The table lists 16 sulfur vacancies in crystals that contain sulfur. For each, the maximum shift of a host atom and outward shift of the neighbours come from PET-OMat-S calculations run in UPET.

| crystal | crystal structure | defect | max. shift of a host atom (Å) | mean outward shift of neighbours (Å) |
|---|---|---|---|---|
| HfSeS | – | S vacancy, sheet, cell of 35 atoms | 0.422 | 0.42 |
| BaZrS3 | Pnma | S vacancy (next to 1 Zr), cell of 39 atoms | 0.398 | 0.40 |
| Sn4Se3S5 | Cm | S vacancy (site 2 of 4), cell of 23 atoms | 0.543 | 0.09 |
| Pb4Se3S | Pmmm | S vacancy, cell of 31 atoms | 0.030 | 0.00 |
| Sc3S2 | R-3m | S vacancy, cell of 34 atoms | 0.062 | −0.01 |
| Pb2SeS | R-3m | S vacancy, +1.5% biaxial strain in the (0001) plane, cell of 27 atoms | 0.129 | −0.03 |
| PbSnS2 | C2/m | S vacancy (next to 4 Pb and 2 Sn), cell of 31 atoms | 0.314 | −0.07 |
| Hf2S | P6_3/mmc | S vacancy, cell of 23 atoms | 0.086 | −0.08 |
| MgCdS2 | P3m1 | S vacancy (next to 3 Cd and 1 Mg), cell of 35 atoms | 1.146 | −0.09 |
| SnPb3S4 | Cmmm | S vacancy (next to 5 Pb and 1 Sn), cell of 31 atoms | 0.287 | −0.10 |
| Cd2SeS | R3m | S vacancy (site 1 of 2), cell of 31 atoms | 0.798 | −0.19 |
| Zn7TeSe2S4 | R3m | S vacancy (site 3 of 4), cell of 41 atoms | 0.791 | −0.19 |
| ZnS | wurtzite | S vacancy, −0.5% biaxial strain in the (0001) plane, cell of 35 atoms | 0.465 | −0.22 |
| Cd2HgS3 | P3m1 | S vacancy (site 4 of 6), cell of 35 atoms | 1.336 | −0.23 |
| MgIn4HgS8 | F-43m | S vacancy (next to 1 Hg and 3 In), cell of 27 atoms | 1.525 | −0.25 |
| ZnIn2S4 | – | S vacancy (next to 3 In and 1 Zn), sheet, cell of 27 atoms | 1.290 | −0.27 |

On the whole, the maximum shift of a host atom is smaller where the outward shift of the neighbours is larger. An exception is the S vacancy in HfSeS: its outward shift of the neighbours is larger than that of the S vacancy in Hf2S (0.42 Å against −0.08 Å), yet its maximum shift of a host atom is larger (0.422 Å against 0.086 Å). The maximum shift of a host atom ranges from 0.030 Å for the S vacancy in Pb4Se3S to 1.525 Å for the S vacancy in MgIn4HgS8. Split the table by whether the crystals contain cadmium: the 3 that do average 1.093 Å in maximum shift of a host atom, the others 0.488 Å.